### Band gaps for a set of crystals with the cubic perovskite structure

Below are the band gaps of 9 crystals with the cubic perovskite structure. The values come from revTPSS calculations done in VASP, not from measurement. The crystal structures were relaxed beforehand with r2SCAN, a different method from the one used for these values. The mean atomic mass is listed for reference and follows from the formula, not from any calculation.

```
crystal  mean atomic mass (u)  band gap (eV)
RbMgF3                   33.4          7.549
RbCaF3                   36.5          6.866
BaTiO3                   46.6          1.874
RbCdF3                   51.0          3.326
RbHgF3                   68.6          0.658
CsSnCl3                  71.6          0.891
CsSnBr3                  98.3          0.541
CsPbBr3                 116.0          1.802
CsSnI3                  126.5          0.470
```

In most cases, the crystal with the larger band gap has the lower mean atomic mass. Against the tendency, the mean atomic mass of CsPbBr3 is higher than that of RbHgF3 (116.0 u against 68.6 u), even though CsPbBr3 has the larger band gap (1.802 eV against 0.658 eV). RbMgF3 has the largest band gap in the table, 7.549 eV, and CsSnI3 the smallest, 0.470 eV. If we take only the 4 crystals that contain fluorine, the mean band gap is 4.600 eV, compared with 1.116 eV for the remaining ones. Down one group (CsSnCl3 0.891 eV, CsSnBr3 0.541 eV, CsSnI3 0.470 eV), the band gap decreases without exception.